Here we compare 9 point defects in crystals that contain boron in terms of their change in volume per atom, density of states near the Fermi level and distance to the site's neighbours. The values were computed with PBE, using Quantum ESPRESSO 7.5.

| crystal | crystal structure | defect | change in volume (%) | DOS within 0.4 eV of the Fermi level (states/eV per atom) | mean distance to neighbours (Å) |
|---|---|---|---|---|---|
| InBSb2 | P-4m2 | 25% Zn | −3.80 | 0.2 | 2.664 |
| ZrB2 | P6/mmm | Ta-doped, cell of 24 atoms | −1.54 | 0.1 | 2.509 |
| V2B3 | Cmcm | 16.7% C | −1.27 | 0.5 | 1.669 |
| WMoB4 | P-6m2 | 16.7% V | −0.81 | 0.3 | 2.310 |
| LaAl2Ru2B | P4/mmm | 25% C | −0.72 | 0.4 | 2.049 |
| Sc2Nb2BC | Cm | 25% Hf | −0.67 | 0.5 | 2.324 |
| Nb3B2 | P4/mbm | W-doped, cell of 30 atoms | −0.59 | 0.3 | 2.446 |
| ScCo3B2 | P6/mmm | 8.33% C | −0.42 | 0.6 | 1.970 |
| HfTiBN | R3m | 14.3% Se | 4.02 | 0.3 | 2.525 |

- The distance to the site's neighbours spans a range from 1.669 Å for V2B3 with 16.7% C to 2.664 Å for InBSb2 with 25% Zn.
- The distance to the site's neighbours and the density of states near the Fermi level broadly run against each other: where the distance to the site's neighbours is larger, the density of states near the Fermi level is usually lower.
- Compare Sc2Nb2BC with 25% Hf with LaAl2Ru2B with 25% C. Although Sc2Nb2BC with 25% Hf has the larger distance to the site's neighbours (2.324 Å versus 2.049 Å), its density of states near the Fermi level of 0.5 states/eV per atom is higher than that of LaAl2Ru2B with 25% C, which is 0.4 states/eV per atom.